Results for point defects in crystals that contain oxygen: distance to the site's neighbours and substitution energy

This table gives calculated values of the distance to the site's neighbours and substitution energy for 10 point defects in crystals that contain oxygen. The calculations used PET-OMat-S and were carried out in UPET.

```
crystal    crystal structure                      defect  mean distance to neighbours (Å)  substitution energy (eV)
ZnBeO2                  P3m1   B-doped, cell of 36 atoms                           1.5482                       2.7
Al3InO6                   R3  Pb-doped, cell of 40 atoms                           2.2491                       7.8
HfGeO4                I4_1/a  Zr-doped, cell of 24 atoms                           2.2196                       0.3
Si3GeO8                 Cmmm   B-doped, cell of 24 atoms                           1.9318                       5.4
GeSnO4                Pmn2_1  Bi-doped, cell of 24 atoms                           2.2007                       2.5
CsO2                  I4/mmm  Rb-doped, cell of 24 atoms                           3.0970                       0.1
Ta2O5                   C2/c  Cd-doped, cell of 28 atoms                           2.2268                      11.8
Zr3HfO8                 Pmm2  Nb-doped, cell of 24 atoms                           1.9978                       3.5
ZnCdSnO4                Imma  Sb-doped, cell of 28 atoms                           2.0944                       1.1
SrTi2PbO6               P4mm  Na-doped, cell of 40 atoms                           2.8784                       3.6
```

No evident connection between the substitution energy and the distance to the site's neighbours can be discerned in these data. Of all the entries, Rb-doped CsO2 shows the largest distance to the site's neighbours (3.0970 Å), while B-doped ZnBeO2 shows the smallest distance to the site's neighbours (1.5482 Å).